## A table of entropy at 298 K, density and elastic constant C13 for crystals that contain cadmium

Here we look at 8 crystals that contain cadmium. For each one, PET-OMAD-S calculations in UPET gave the entropy at 298 K, density and elastic constant C13 shown in the table.

| crystal | entropy at 298 K (J/(K·mol of atoms)) | density (g/cm³) | C13 (GPa) |
|---|---|---|---|
| BaCd (CsCl type) | 56 | 5.8 | 11.81 |
| HgCdTe2 (P3m1) | 52 | 6.8 | 26.78 |
| Cd3TeSe2 (P-3m1) | 48 | 7.2 | 50.47 |
| Cd2TeSe (I-42d) | 46 | 5.8 | 40.30 |
| GaInCdTe4 (I-4) | 45 | 5.9 | 21.05 |
| ZnCdSe2 (R3m) | 40 | 5.5 | 36.80 |
| BeCd2Se3 (I-4m2) | 36 | 5.4 | 49.98 |
| CdZnS2 (P-4m2) | 33 | 4.6 | 58.31 |

- BaCd has the highest entropy at 298 K, 56 J/(K·mol of atoms), and CdZnS2 the lowest, 33 J/(K·mol of atoms).
- Crystals with a higher density mostly have a higher entropy at 298 K as well.
- An exception is Cd3TeSe2: its density is higher than that of BaCd (7.2 g/cm³ against 5.8 g/cm³), yet its entropy at 298 K is lower (48 J/(K·mol of atoms) against 56 J/(K·mol of atoms)).